The following table gives calculated values of formation energy, lattice parameter b, minimum optical phonon frequency and lattice parameter c for 9 crystals of space group Ccce. All calculations used PBEsol and were run in the unnamed plane-wave code.

\begin{tabular}{lrrrr}
\hline
crystal & formation energy (eV/atom) & b (Å) & min. optical phonon at Γ (cm⁻¹) & c (Å) \\
\hline
Al4Pd & -0.2408 & 11.6347 & -82.5 & 5.47 \\
Al4Pt & -0.3666 & 11.5364 & -47.7 & 5.53 \\
ZnAl4 & 0.1337 & 11.2356 & -36.6 & 5.52 \\
AuPb4 & -0.0253 & 12.0756 & 19.7 & 6.78 \\
AuSi4 & 0.1736 & 10.1383 & 21.0 & 5.64 \\
In4Ni & -0.0541 & 11.8446 & 28.8 & 6.07 \\
CuSn4 & -0.0256 & 11.8165 & 35.1 & 6.28 \\
Bi2SeO6 & -1.0785 & 15.2090 & 56.0 & 5.72 \\
Al4Cu & 0.0031 & 10.8563 & 63.5 & 5.52 \\
\hline
\end{tabular}

Of all entries, AuSi4 has the highest formation energy (0.1736 eV/atom) and Bi2SeO6 the lowest (-1.0785 eV/atom). In general, the higher the formation energy, the smaller the lattice parameter b, although the trend is not strict. The trend does not hold for every pair. AuPb4 has the higher formation energy (-0.0253 eV/atom against -0.3666 eV/atom), yet its lattice parameter b is larger than that of Al4Pt (12.0756 Å against 11.5364 Å). The table of phonon frequencies should be read with one convention in mind: a negative value marks an imaginary frequency. Where such a value occurs, the structure is not stable in this form.